The table below lists the Debye temperature, Poisson's ratio and formation energy of 14 crystals that contain sulfur, all calculated with MACE-MPA-0 in MACE.

| crystal | elastic Debye temperature (K) | Poisson's ratio | formation energy (eV/atom) |
|---|---|---|---|
| CdHg2S3 (Imm2) | 173 | 0.362 | -0.304 |
| Ge2Sn4Se3S3 (P2/m) | 239 | 0.317 | -0.335 |
| Fe2SbAsS2 (P-1) | 482 | 0.215 | -0.383 |
| Zn6Se5S (C2/m) | 306 | 0.284 | -0.440 |
| Ga2Cu2TeS3 (C2) | 279 | 0.315 | -0.471 |
| ZnCu2SiSe2S2 (C2) | 296 | 0.328 | -0.476 |
| Cd4SeS3 (Pm-3m) | 268 | 0.306 | -0.501 |
| Zn6Cd6TeSe2S9 (P31m) | 238 | 0.333 | -0.670 |
| RbPt2S3 (R-3m) | 163 | 0.312 | -0.688 |
| Zn6TeSe2S3 (P3m1) | 272 | 0.307 | -0.694 |
| Mg8Hg4TeSe4S7 (P3m1) | 204 | 0.360 | -0.924 |
| NaV2S4 (P2/m) | 306 | 0.270 | -0.977 |
| KMg2InS4 (I-42m) | 235 | 0.348 | -1.098 |
| Lu2Y2S5O (C2) | 268 | 0.341 | -2.276 |

- At one end of the range is Fe2SbAsS2, whose Debye temperature is highest in the table at 482 K, and at the other end is RbPt2S3, whose Debye temperature is lowest, at 163 K.
- Crystals with a higher Poisson's ratio tend to have a lower Debye temperature, although the trend is not strict.
- One exception is worth pointing out: Lu2Y2S5O has a higher Poisson's ratio than RbPt2S3 (0.341 against 0.312), but its Debye temperature is higher, 268 K compared with 163 K.

These results do not show that every crystal listed can be made. Some of them have so far existed only on paper.